The values in the table are computed ones: the mean nearest-neighbour distance and surface energy of 12 films with (10-10) faces that contain tellurium, from PET-OMAD-S runs in UPET.

```
crystal	crystal structure	film	mean nearest-neighbour distance (Å)	surface energy (J/m²)
Zn3Cd3TeSe3S2(10-10)	P31m	6.3 Å	2.3909	0.34
ZnTe(10-10)	wurtzite	11.3 Å	2.5848	0.28
RhTe2(10-10)	CdI2 type	13.5 Å	2.6063	0.81
AuPd2Te6(10-10)	P-31m	12.3 Å	2.6470	0.74
MgTe(10-10)	P6_422	10.3 Å	2.7394	0.38
CdTe(10-10)	wurtzite	15.9 Å	2.7783	0.23
TlMo3Te3(10-10)	P6_3/m	8.2 Å	2.8072	0.10
ZrTe(10-10)	NiAs type	9.6 Å	2.8145	0.75
LiSbTe2(10-10)	P-3m1	11.1 Å	2.8990	0.31
Sn3Te2Se(10-10)	P-3m1	11.4 Å	2.9300	0.44
LuTe(10-10)	NiAs type	10.4 Å	2.9391	0.52
SnPb2Te2Se(10-10)	P-3m1	7.7 Å	2.9414	0.41
```

We looked for a trend between the mean nearest-neighbour distance and the surface energy here and found none worth stating. In the surface energy column the two ends are RhTe2(10-10) and TlMo3Te3(10-10): RhTe2(10-10) has the highest surface energy with 0.81 J/m², and TlMo3Te3(10-10) the lowest surface energy with 0.10 J/m².